The table below lists the band gaps of 17 crystals that contain silicon, calculated with HSE06 in VASP. All structures were relaxed with LDA before these calculations were carried out. Unlike the other columns, the mean atomic mass is taken from the formula rather than from the calculations.

| crystal | structure | band gap (eV) | mean atomic mass (u) |
|---|---|---|---|
| W2MoSi6 | C222 | 0.3 | 70.24 |
| TiSi4C5 | R3m | 1.8 | 22.03 |
| SiGeSn2O8 | Cmm2 | 3.6 | 38.84 |
| SiC | wurtzite | 3.1 | 20.05 |
| Ca4SiBr4 | P-43m | 1.1 | 56.45 |
| Si2N2O | Cmc2_1 | 6.7 | 20.04 |
| SiO2 | Fd-3m | 7.2 | 20.03 |
| SiGe9 | I-4m2 | 0.9 | 68.18 |
| Ba2HfSi2O8 | P4bm | 6.0 | 49.02 |
| HfSi2O6 | C222 | 6.7 | 36.74 |
| Si3GeO8 | C2 | 6.9 | 23.74 |
| ZrHfSi2O8 | I-4m2 | 6.8 | 37.82 |
| Zr2TiSiO8 | Pmm2 | 3.8 | 32.20 |
| MgZnSi2O6 | R3 | 6.9 | 24.18 |
| SiGe | P3m1 | 1.0 | 50.36 |
| ZrSiO4 | I4_1/amd | 6.7 | 30.55 |
| SiGe2 | Pmn2_1 | 1.1 | 57.78 |

- The largest band gap in the table is found for SiO2 (7.2 eV), and the smallest band gap for W2MoSi6 (0.3 eV).
- Mean atomic mass and band gap run roughly against each other: the crystals with a higher mean atomic mass mostly have a smaller band gap.
- An exception is found for ZrHfSi2O8 and SiC: ZrHfSi2O8 has the higher mean atomic mass of the two (37.82 u against 20.05 u), yet its band gap is larger (6.8 eV against 3.1 eV).
- A mean band gap of 6.1 eV is obtained for the 10 crystals that contain oxygen, compared with 1.3 eV for the others.